Calculated with PET-OMat-S+D3(BJ) in UPET: density and volume per atom of 12 crystals that contain antimony. The mean atomic mass is not a calculated result. It follows from the formula.

| crystal | structure | density (g/cm³) | mean atomic mass (u) | volume per atom (Å³) |
|---|---|---|---|---|
| InNi2SbO6 | R3 | 6.629 | 45.0 | 11.27 |
| Na2Sb4O11 | R-3c | 5.761 | 41.7 | 12.02 |
| Ta3SbO10 | Pm | 6.997 | 58.9 | 13.98 |
| SrSb2O6 | P-31m | 5.370 | 47.5 | 14.67 |
| Ca3SbN | Pm-3m | 3.832 | 51.2 | 22.19 |
| Sb4SeS5 | P2_1/m | 5.042 | 72.6 | 23.92 |
| BiSbS3 | Cm | 5.728 | 85.4 | 24.75 |
| ScSb3Te4Se2 | R3m | 6.133 | 107.9 | 29.20 |
| AlGaBiSb | I2_12_12_1 | 5.806 | 106.9 | 30.56 |
| BiSbSe2I2 | Pmn2_1 | 6.571 | 123.7 | 31.27 |
| BiSb3Te6 | C2/m | 6.851 | 134.0 | 32.47 |
| SbI3 | R-3 | 5.169 | 125.6 | 40.36 |

Mean atomic mass and volume per atom tend to rise together. A higher mean atomic mass usually comes with a larger volume per atom. Against the trend, InNi2SbO6 has a higher mean atomic mass than Na2Sb4O11, 45.0 u against 41.7 u, and a volume per atom that is smaller, 11.27 Å³ against 12.02 Å³. Averaged over the 4 crystals that contain oxygen, the volume per atom comes to 12.98 Å³. Over the others it comes to 29.34 Å³.